Results for crystals of three elements: density of states near the Fermi level, degree of spin polarisation near the Fermi level and maximum atomic spin moment

Calculations with r2SCAN in VASP yield the density of states near the Fermi level, degree of spin polarisation near the Fermi level and maximum atomic spin moment of 15 crystals of three elements, which the table collects. Before these calculations, the structures were relaxed with PBEsol. The mean atomic mass is not a result of the calculations but follows directly from the formula.

```
crystal	structure	mean atomic mass (u)	DOS within 0.2 eV of the Fermi level (states/eV per atom)	degree of spin polarisation (%)	max. spin moment of an atom (μB)
CsCuCl3	P6_3/mmc	60.6	0.64	100	0.562
MoPbS4	Cmmm	71.9	0.47	24	0.782
LiRu3Si2	P6/mmm	61.1	0.70	22	0.826
HfVO4	R-3m	48.9	0.45	100	1.130
Y2CoAg	P4/mmm	86.2	0.59	21	1.365
AlCo4W	F-43m	74.4	0.98	34	1.379
TiMnSi2	P2_1	39.7	0.49	10	1.692
Co3IrRu	I4mm	94.0	1.02	42	1.936
Co2PdPt	P2_1/m	104.8	0.90	70	2.068
Mn2Fe2Co	C2/m	56.1	0.87	47	2.480
CrSnO3	R3c	43.7	0.42	1	2.655
Mn3Fe3Sn2	P-6m2	71.2	0.69	30	2.797
Fe3NiPt	P4mm	84.3	0.64	60	3.163
MnCo4Ni3	P-4m2	58.3	0.67	57	3.492
MnAlAu2	Heusler	119.0	0.35	32	4.025
```

- The maximum atomic spin moment ranges from 0.562 μB for CsCuCl3 to 4.025 μB for MnAlAu2.
- In this table, the maximum atomic spin moment and the mean atomic mass are not related in any clear way.
- A mean maximum atomic spin moment of 2.897 μB is found for the 5 crystals that contain manganese, compared with 1.587 μB for the rest.